## Table of Young's modulus and elastic constant C13 for crystals of space group P6/mmm

The table below lists the Young's modulus and elastic constant C13 of 7 crystals of space group P6/mmm, all calculated with SevenNet-l3i5 in SevenNet 0.13.0.

| crystal | Young's modulus (GPa) | C13 (GPa) |
|---|---|---|
| LaRu3Pb2 | 75 | 107 |
| Ni3Sn2Sb | 81 | 78 |
| AgRu3Si2 | 114 | 182 |
| MnB2 | 166 | 167 |
| MoO3 | 220 | 14 |
| Ni3AuSn2 | 100 | 75 |
| TiCo6Si6 | 233 | 160 |

We could not find any clear connection between the Young's modulus and the elastic constant C13 in these crystals. AgRu3Si2 shows the highest elastic constant C13 in this set, 182 GPa, and MoO3 the lowest, 14 GPa.